Calculated minimum direct gap, mean nearest-neighbour distance and in-plane Young's modulus of sheets that contain carbon

Below are calculated values of minimum direct gap, mean nearest-neighbour distance and in-plane Young's modulus for 6 sheets that contain carbon. The calculations used rev-vdW-DF2 in CP2K.

| crystal | minimum direct gap (eV) | mean nearest-neighbour distance (Å) | in-plane Young's modulus (N/m) |
|---|---|---|---|
| NbSbC2 | 1.685 | 2.11 | 125 |
| TaSbC2 | 1.943 | 2.10 | 136 |
| SiPbCS | 0.486 | 2.05 | 47 |
| SiSnCS | 1.097 | 2.03 | 64 |
| VSbC2 | 1.353 | 2.02 | 130 |
| SiGeCS | 1.352 | 1.98 | 89 |

In this table, the in-plane Young's modulus tends to be higher where the minimum direct gap is larger. Compare NbSbC2 with VSbC2. The minimum direct gap of NbSbC2 is larger, at 1.685 eV versus 1.353 eV. Its in-plane Young's modulus, at 125 N/m versus 130 N/m, is lower all the same. The minimum direct gap is largest for TaSbC2, with 1.943 eV. It is smallest for SiPbCS, with 0.486 eV. The mean minimum direct gap is 0.978 eV for the 3 crystals that contain sulfur. It is 1.660 eV for the remaining ones. VSbC2 and SiGeCS are close in minimum direct gap: 1.353 eV and 1.352 eV. In in-plane Young's modulus they are far apart: 130 N/m and 89 N/m.